The table lists the mean nearest-neighbour distance and energy above the bulk of 13 sheets that contain germanium, calculated with PET-MAD-S 1.6+D3(BJ) in UPET 0.3.1.

```
crystal             form  mean nearest-neighbour distance (Å)  energy above the bulk (J/m²)
GaTlGe2Te2  single layer                               2.5933                         0.289
GeBiTe3         4 layers                               2.6718                         0.305
Ge2SnSe3S3      2 layers                               2.4972                         0.339
GeSn2Se4S2  single layer                               2.5702                         0.322
GeSnS4          3 layers                               2.4541                         0.339
GeSnSb4Te8  single layer                               2.9666                         0.380
GeSnSe3S    single layer                               2.5439                         0.332
GeS2        single layer                               2.2333                         0.300
ZnGeBr6         5 layers                               2.5149                         0.222
GeSnSe2S2       4 layers                               2.5185                         0.376
GeSnBi4Se8      2 layers                               2.8171                         0.372
GeSeS           2 layers                               2.4675                         0.369
GeSn3Se8        2 layers                               2.6429                         0.329
```

GeSnSb4Te8 has the highest energy above the bulk in the table (0.380 J/m²), and ZnGeBr6 has the lowest energy above the bulk (0.222 J/m²). Energy above the bulk varies independently of mean nearest-neighbour distance across the listed crystals, as far as the table shows. Despite similar mean nearest-neighbour distance (2.5149 Å for ZnGeBr6, 2.5185 Å for GeSnSe2S2), the energy above the bulk differs markedly: 0.222 J/m² against 0.376 J/m².